Change in volume per atom and distance to the site's neighbours of point defects in crystals that contain gallium

The table below gives the change in volume per atom and distance to the site's neighbours of 18 point defects in crystals that contain gallium, calculated with PBE+D3(BJ) in VASP 6.6.1.

\begin{tabular}{lrrrr}
\hline
crystal & crystal structure & defect & change in volume (\%) & mean distance to neighbours (Å) \\
\hline
GaInS2 & P-3m1 & 25\% As & 2.6 & 2.42 \\
GaInSeS & R3m & Sb-doped, cell of 28 atoms & 0.7 & 2.62 \\
Ga3InTe2Se2 & P3m1 & 12.5\% As & -1.4 & 2.48 \\
Ga2In2Se3S & P3m1 & Ge-doped, cell of 32 atoms & 0.6 & 2.55 \\
Ga2TeSe & Cm & Br-doped, cell of 36 atoms & -0.1 & 2.70 \\
Ga2Tl2Se3S & P3m1 & 16.7\% P & -1.7 & 2.33 \\
Ga4Te3Se & P3m1 & 6.25\% Cd & 0.7 & 2.72 \\
Ga6In6TeSe9S2 & P31m & Bi-doped, cell of 24 atoms & 2.0 & 2.91 \\
GaIn3Se3S & P3m1 & 16.7\% Sb, −1.5\% biaxial strain in the (0001) plane & 1.0 & 2.75 \\
Ga2SeS & P6\_3mc & As-doped, −1.5\% biaxial strain in the (0001) plane, cell of 32 atoms & -1.6 & 2.39 \\
GaInSe2 & R3m & 25\% Pb, +2\% biaxial strain in the (0001) plane & 2.1 & 2.85 \\
GaIn3Se4 & P3m1 & Hg-doped, cell of 32 atoms & 0.4 & 2.72 \\
Ga2InSe3 & P3m1 & I-doped, cell of 36 atoms & 1.8 & 2.83 \\
Ga4SeS3 & P3m1 & 25\% Zn & 0.0 & 2.31 \\
Ga4Te3S & P3m1 & Bi-doped, cell of 32 atoms & 2.1 & 2.71 \\
Ga3InS4 & P3m1 & Si-doped, cell of 32 atoms & -0.7 & 2.27 \\
Ga3InSe4 & P3m1 & 6.25\% Sb, −1\% biaxial strain in the (0001) plane & 1.3 & 2.84 \\
Ga3InSe3S & P3m1 & Pb-doped, cell of 32 atoms & 1.2 & 2.77 \\
\hline
\end{tabular}

On balance, a larger change in volume per atom goes with a larger distance to the site's neighbours in this set. An exception is GaInS2 with 25% As compared with GaIn3Se3S with 16.7% Sb: although the change in volume per atom of GaInS2 with 25% As is larger (2.6 % against 1.0 %), its distance to the site's neighbours is smaller (2.42 Å against 2.75 Å). Of the crystals listed, Bi-doped Ga6In6TeSe9S2 has the largest distance to the site's neighbours, at 2.91 Å, and Si-doped Ga3InS4 the smallest distance to the site's neighbours, at 2.27 Å.